**Table of formation energy and volume per atom, crystals of space group Pnma**

For 10 crystals of space group Pnma, formation energy and volume per atom were calculated with SevenNet-l3i5, using SevenNet. The results are tabulated below.

```
crystal	formation energy (eV/atom)	volume per atom (Å³)
CaF2	-3.92	12.912
ThO2	-3.74	13.974
LiTaGeO5	-2.32	12.623
ZnSnO3	-1.48	11.501
ZrPtSi	-1.17	16.634
HfPtSi	-1.11	16.287
TiPtSi	-1.02	15.002
CrP	-0.61	12.138
NiSi	-0.52	12.191
CoAs	-0.33	13.439
```

- Sorting by volume per atom gives no recognisable pattern in formation energy.
- The series TiPtSi 15.002 Å³, ZrPtSi 16.634 Å³, HfPtSi 16.287 Å³ shows no steady trend in volume per atom.
- ZrPtSi has the largest volume per atom, 16.634 Å³. ZnSnO3 has the smallest, 11.501 Å³.